**Crystals that contain oxygen: formation energy and refractive index**

Listed here are 15 crystals that contain oxygen together with their formation energy and refractive index. The values were computed with r2SCAN in the unnamed code.

```
crystal    structure  formation energy (eV/atom)  long-wavelength refractive index
TiSnO4        I4_1md                     -2.5522                               2.3
LaTaO4        Cmc2_1                     -3.5168                               2.2
La2ZnSiO6        R-3                     -3.1252                               2.1
HfGeO4      I4_1/amd                     -2.8079                               2.0
Hf3TiO8         Immm                     -3.6303                               2.2
SnO2        P4_2/nmc                     -1.6908                               2.2
MgZnO2          C2/m                     -2.2552                               2.0
Ba2TaAlO6      Fm-3m                     -3.2989                               2.1
InHO2         Pmn2_1                     -1.5758                               2.0
Al2Cu2S3O         Pm                     -1.0934                               2.6
LiSiBO4          I-4                     -2.7734                               1.6
LuYO3           C2/m                     -3.8081                               2.0
La2MgTiO6        R-3                     -3.5634                               2.2
CdTiO3           R3c                     -2.5201                               2.4
SrCa3O4        Pm-3m                     -3.1151                               1.9
```

Of all entries, Al2Cu2S3O has the highest formation energy (-1.0934 eV/atom) and LuYO3 the lowest (-3.8081 eV/atom). No clear connection between the refractive index and the formation energy is apparent in these data.